## Bulk modulus and Grüneisen parameter in a set of crystals of space group Fd-3m

This table gives calculated values of the bulk modulus and Grüneisen parameter for 8 crystals of space group Fd-3m, with every calculation done in VASP 6.6.1 at the r2SCAN level.

```
crystal	bulk modulus (GPa)	Grüneisen parameter at 300 K
ZrS2	44	0.845
SnS2	46	0.772
HfS2	49	0.810
TiS2	54	1.389
Nb	178	1.524
NbW	246	1.706
VW	258	1.622
TaW	260	1.714
```

There is a tendency in the table for a larger Grüneisen parameter to go together with a higher bulk modulus, even if not every crystal fits it. When ZrS2 and SnS2 are compared, the tendency is reversed: ZrS2 has the larger Grüneisen parameter, 0.845 against 0.772, yet its bulk modulus is lower, 44 GPa against 46 GPa. Among the 4 crystals that contain sulfur, the Grüneisen parameter averages 0.954, whereas the other crystals average 1.641.